Formation energy and maximum atomic spin moment for a set of crystals of three elements

This table collects formation energy and maximum atomic spin moment for 10 crystals of three elements, each calculated with rev-vdW-DF2 in VASP.

| crystal | formation energy (eV/atom) | max. spin moment of an atom (μB) |
|---|---|---|
| Eu2ZnSe3 (I4/mmm) | −1.47 | 6.492 |
| NbMnI6 (P-31m) | −0.76 | 4.054 |
| ScFeCl6 (R3) | −1.56 | 3.826 |
| LaFeO3 (P4mm) | −2.57 | 3.429 |
| MnPtS4 (P2/m) | −0.55 | 2.776 |
| CrPCl (P3m1) | −0.39 | 2.346 |
| Cu2ReBr6 (R-3) | −0.47 | 2.159 |
| VMoTe4 (P-6m2) | −0.28 | 0.858 |
| CuBrCl (Imm2) | −0.53 | 0.267 |
| Ni4Cu5Pt (P4/mmm) | 0.04 | 0.263 |

The formation energy is highest for Ni4Cu5Pt and lowest for LaFeO3, at 0.04 eV/atom and −2.57 eV/atom respectively. As a rule, the entries with a larger maximum atomic spin moment are those with a lower formation energy. Compare Eu2ZnSe3 with LaFeO3. Eu2ZnSe3 has the larger maximum atomic spin moment, 6.492 μB against 3.429 μB, and still its formation energy of −1.47 eV/atom is higher than the −2.57 eV/atom of LaFeO3.